## Results for crystals that contain titanium: reflectance at 589 nm and band gap

The table lists the reflectance at 589 nm and band gap of 15 crystals that contain titanium, calculated with r2SCAN in VASP.

| crystal | structure | reflectance at 589 nm (%) | band gap (eV) |
|---|---|---|---|
| TiSnF6 | Fm-3m | 7 | 2.7 |
| Ti2FeNiO6 | R3 | 18 | 0.2 |
| SrCaTi2O6 | P4/mmm | 19 | 2.3 |
| Ti2SnPbO6 | I4mm | 21 | 1.4 |
| Ti3Bi4O12 | I4/mmm | 22 | 2.0 |
| TiSnO3 | P4mm | 23 | 1.2 |
| PbTiO3 | cubic perovskite | 25 | 1.9 |
| TiSnBr6 | Fm-3m | 35 | 1.5 |
| TiIr | CsCl type | 42 | 0.0 |
| TiS2 | Fd-3m | 44 | 0.0 |
| Ti3NbAl12 | Im-3m | 46 | 0.0 |
| TiSe2 | Pbcn | 49 | 0.2 |
| TiPbSe3 | cubic perovskite | 52 | 0.0 |
| TiPbS3 | cubic perovskite | 53 | 0.0 |
| Ti5Si3 | P6_3/mcm | 57 | 0.0 |

- Where the band gap is larger, the reflectance at 589 nm is mostly lower.
- Counter to this tendency, the reflectance at 589 nm of PbTiO3 (25 %) is higher than that of Ti2FeNiO6 (18 %), even though the band gap of PbTiO3 is larger (1.9 eV vs 0.2 eV).
- For the 6 crystals that contain oxygen, the mean reflectance at 589 nm comes to 21 %. The remaining crystals average 43 %.
- Of all entries, Ti5Si3 reaches the highest reflectance at 589 nm (57 %), while TiSnF6 shows the lowest (7 %).

Calculations of this kind do not show whether all of these crystals can be made, and some of them exist only on paper.